## Calculated mean nearest-neighbour distance, band gap and density for crystals that contain selenium

Below are mean nearest-neighbour distance, band gap and density of 8 crystals that contain selenium. None of the values is measured. They were computed in the unnamed code with HSE06+D3(BJ). The mean atomic mass column needs no calculation. The formula alone fixes it.

| crystal | structure | mean nearest-neighbour distance (Å) | band gap (eV) | mean atomic mass (u) | density (g/cm³) |
|---|---|---|---|---|---|
| PdSe2 | Pnnm | 2.3939 | 0.00 | 88.12 | 7.420 |
| PdSe2 | Fd-3m | 2.4733 | 0.26 | 88.12 | 6.787 |
| ZnGeSe3 | R-3 | 2.4044 | 0.63 | 74.98 | 5.862 |
| GaSe | R3m | 2.4364 | 1.70 | 74.35 | 5.241 |
| Ga4Se3S | Cm | 2.3968 | 1.78 | 68.48 | 4.972 |
| Ga2SeS | Cm | 2.3506 | 1.90 | 62.62 | 4.684 |
| Ga4SeS3 | Cm | 2.3333 | 2.03 | 56.76 | 4.384 |
| HSeC2 | C2/c | 1.3551 | 1.67 | 26.00 | 2.933 |

For mean nearest-neighbour distance, PdSe2 (Fd-3m) leads with 2.4733 Å. HSeC2 comes last with 1.3551 Å. The mean atomic mass and the mean nearest-neighbour distance tend to rise together. Crystals with a higher mean atomic mass mostly have a larger mean nearest-neighbour distance. PdSe2 (Pnnm) goes against this trend. Its mean atomic mass is higher than that of GaSe, 88.12 u against 74.35 u. Yet its mean nearest-neighbour distance is smaller, 2.3939 Å against 2.4364 Å.